## Crystals that contain selenium: maximum atomic spin moments

This entry covers 11 crystals that contain selenium. Their maximum atomic spin moments were calculated with RPBE, using GPAW 26.7.0. Before these calculations, each structure had been relaxed with PBE. The column of mean atomic mass comes from the formula, not from the calculations.

| crystal | structure | max. spin moment of an atom (μB) | mean atomic mass (u) |
|---|---|---|---|
| Mn5PbTe5Se | P3m1 | 4.26 | 99.91 |
| Mn2Cd4Te3Se3 | Pm | 4.24 | 98.27 |
| TaVSe5 | I4mm | 0.90 | 89.54 |
| Cd3CoSe4 | Amm2 | 2.27 | 89.01 |
| MnCdSe2 | I-42d | 4.08 | 81.32 |
| FeNiTeSe | P3m1 | 2.41 | 80.28 |
| Fe2TeSe | P-6m2 | 2.24 | 79.57 |
| Cd3CoSe2S2 | Amm2 | 2.27 | 77.28 |
| Cr2CdSe4 | spinel | 2.83 | 76.04 |
| MnCu2SnSe2S2 | Fmm2 | 4.05 | 65.35 |
| MnCu2SnSe2S2 | P-42_1m | 4.05 | 65.35 |

Of all entries, Mn5PbTe5Se shows the largest maximum atomic spin moment (4.26 μB). The smallest maximum atomic spin moment belongs to TaVSe5 (0.90 μB). These data show no clear trend of maximum atomic spin moment with mean atomic mass. The mean maximum atomic spin moment is 4.14 μB for the 5 crystals that contain manganese. It is 2.15 μB for the remaining ones.